Here are 15 crystals of space group C2 with their volume per atom, Debye temperature and bulk modulus, calculated with PET-OMAD-S using UPET 0.3.1.

```
crystal	volume per atom (Å³)	elastic Debye temperature (K)	bulk modulus (GPa)
Al2Ga2InSb4As	28.58	245	50
Cd6TeSe3S2	27.84	187	52
K4Na4SiGe3As8	27.55	167	23
K4Na4Si3GeAs8	26.98	189	23
Li2Al2TeSe3	24.40	236	35
SiGeSe2S2	24.34	215	21
Ga6Sb2AsP3	23.08	317	64
Si8Ge3Sn	21.64	414	77
Zn4SiSn3P8	21.36	359	74
Zn2Si2AsP3	19.32	446	85
BeAg2SiS4	18.77	242	63
Ta4As3P	16.67	362	186
Ta2NbAl2W3	16.07	339	201
Ta4AsP3	15.86	395	197
Cu4AuSn	13.96	237	133
```

In terms of volume per atom, the range runs from 13.96 Å³ for Cu4AuSn up to 28.58 Å³ for Al2Ga2InSb4As. Crystals with a higher bulk modulus mostly have a smaller volume per atom, though not in every case. Al2Ga2InSb4As doesn't follow this. Its bulk modulus is higher than that of SiGeSe2S2 (50 GPa against 21 GPa), yet its volume per atom, 28.58 Å³, is larger than the 24.34 Å³ of SiGeSe2S2. Comparing Si8Ge3Sn with BeAg2SiS4 also breaks the pattern. With 77 GPa, Si8Ge3Sn has the higher bulk modulus of the two (against 63 GPa for BeAg2SiS4), while its volume per atom of 21.64 Å³ is larger than the 18.77 Å³ of BeAg2SiS4. Taking the 3 crystals that contain tantalum, the mean volume per atom is 16.20 Å³, against 23.15 Å³ for the rest.